Calculations with HSE06 in the unnamed code yield the volume per atom, density and density of states near the Fermi level of 11 crystals of two elements, which the table collects.

```
crystal,structure,volume per atom (Å³),density (g/cm³),DOS within 0.2 eV of the Fermi level (states/eV per atom)
IrRu,P-3m1,13.61,17.890,0.77
TaPd,P4/nmm,16.35,14.591,0.36
Hf2N,Pnnm,15.36,13.369,0.31
HfMo2,cubic Laves,17.81,11.509,0.38
InAg5,P-62m,18.32,9.885,0.23
BaPb5,P6/mmm,33.23,9.773,0.39
HgS,rock salt,20.89,9.247,0.34
PbS,CsCl type,23.82,8.341,0.11
CeS,rock salt,21.81,6.554,0.63
CoSi2,fluorite,12.38,5.146,0.26
Ti2N,rutile,12.07,5.033,0.34
```

Between density of states near the Fermi level and volume per atom, the values in the table reveal no clear connection. No crystal here exceeds BaPb5 in volume per atom, and none falls below Ti2N.